### Calculated surface energy and maximum atomic spin moment of films with (100) faces that contain fluorine

7 films with (100) faces that contain fluorine are listed below with their surface energy and maximum atomic spin moment. All values were calculated with PBEsol in VASP 6.6.1.

| crystal | crystal structure | film | surface energy (J/m²) | max. spin moment of an atom (μB) |
|---|---|---|---|---|
| Li2CrF6(100) | P4_2/mnm | 9.1 Å | 0.891 | 1.932 |
| AlFeF5(100) | Immm | 5.4 Å | 0.763 | 3.745 |
| Sr2Fe2Se2OF2(100) | I4/mmm | 8.0 Å | 0.716 | 3.191 |
| CoF2(100) | rutile | 4.6 Å | 0.641 | 2.652 |
| Ba2Mn2Se2OF2(100) | I4/mmm | 4.2 Å | 0.571 | 4.315 |
| MgFeF4(100) | Cmmm | 13.4 Å | 0.523 | 3.686 |
| MnZnCl2F2(100) | Cmmm | 10.2 Å | 0.236 | 4.414 |

In most cases, the maximum atomic spin moment is smaller where the surface energy is higher. AlFeF5(100) has a higher surface energy than CoF2(100) (0.763 J/m² against 0.641 J/m²). Its maximum atomic spin moment is nevertheless larger: 3.745 μB against 2.652 μB. The highest surface energy belongs to Li2CrF6(100), at 0.891 J/m². The lowest surface energy belongs to MnZnCl2F2(100), at 0.236 J/m².